Reading a table of crystals of space group P4/nmm: Fermi velocity and volume per atom

Here 12 crystals of space group P4/nmm are set out with their Fermi velocity and volume per atom. None of these figures is measured: each was computed with LDA in CP2K. One should expect LDA to underestimate volumes slightly compared with measurement, and hence to give densities slightly too high.

```
crystal  mean Fermi velocity (×10⁵ m/s)  volume per atom (Å³)
ZrS                                 5.7                  16.9
NiSe                                3.3                  16.1
InP                                 4.0                  21.0
TiGa                                2.8                  15.5
FeTe                                3.4                  20.7
TiNi                                2.2                  12.7
FeS                                 3.3                  15.2
InAs                                5.2                  22.8
TiAg                                3.8                  16.2
TiAl                                2.7                  15.6
InBi                                6.5                  28.9
NiS                                 3.4                  14.9
```

Crystals with a higher Fermi velocity tend, on the whole, to have a larger volume per atom as well. This does not hold for every pair. Although the Fermi velocity of NiS (3.4 ×10⁵ m/s) is higher than that of TiAl (2.7 ×10⁵ m/s), the volume per atom of NiS is smaller: 14.9 Å³ against 15.6 Å³. A further case runs against the trend. For ZrS the Fermi velocity is 5.7 ×10⁵ m/s and for InP it is 4.0 ×10⁵ m/s, so ZrS has the higher Fermi velocity. Even so, the volume per atom of ZrS, 16.9 Å³, is smaller than the 21.0 Å³ of InP. Averaged over the 3 crystals that contain indium, the Fermi velocity comes to 5.2 ×10⁵ m/s, compared with 3.4 ×10⁵ m/s for the rest.